Table of densities of states near the Fermi level, crystals that contain tellurium

The table below lists densities of states near the Fermi level for 18 crystals that contain tellurium, calculated with LDA+SOC in GPAW. Geometries come from an earlier relaxation with PBE+D3(BJ). Note on the mass column: it is determined by the formula and involves no calculation.

| crystal | structure | DOS within 0.2 eV of the Fermi level (states/eV per atom) | mean atomic mass (u) |
|---|---|---|---|
| Sn2TeSeS2 | P3m1 | 0.24 | 84.69 |
| TaPtTe2Se2 | P2/m | 0.67 | 131.53 |
| SiSnTe | P4/nmm | 0.45 | 91.46 |
| Ga2TeSe | Cm | 0.02 | 86.50 |
| HfPtTe4 | P2/m | 0.47 | 147.33 |
| HfTe2 | CdI2 type | 0.33 | 144.56 |
| ScSbTe2Se2 | P-6m2 | 0.62 | 96.64 |
| Ti2TeS3 | P3m1 | 0.67 | 53.25 |
| HfTeS | P3m1 | 0.25 | 112.72 |
| ZrTe2 | CdI2 type | 0.37 | 115.47 |
| TiTe2 | CdI2 type | 0.51 | 101.02 |
| PtTe2 | CdI2 type | 0.46 | 150.09 |
| HfSiTe | P4/nmm | 0.18 | 111.39 |
| PtSnTe4 | P-3m1 | 0.51 | 137.36 |
| ScPTe2Se2 | P-6m2 | 0.62 | 81.51 |
| In2Te3 | P-3m1 | 0.47 | 122.49 |
| HfTeSe | P3m1 | 0.26 | 128.35 |
| HfTeSe | P-6m2 | 0.45 | 128.35 |

In the series TiTe2 0.51 states/eV per atom, ZrTe2 0.37 states/eV per atom, HfTe2 0.33 states/eV per atom, only one element changes, down a group, and density of states near the Fermi level decreases each time. I see no consistent connection between density of states near the Fermi level and mean atomic mass in these data.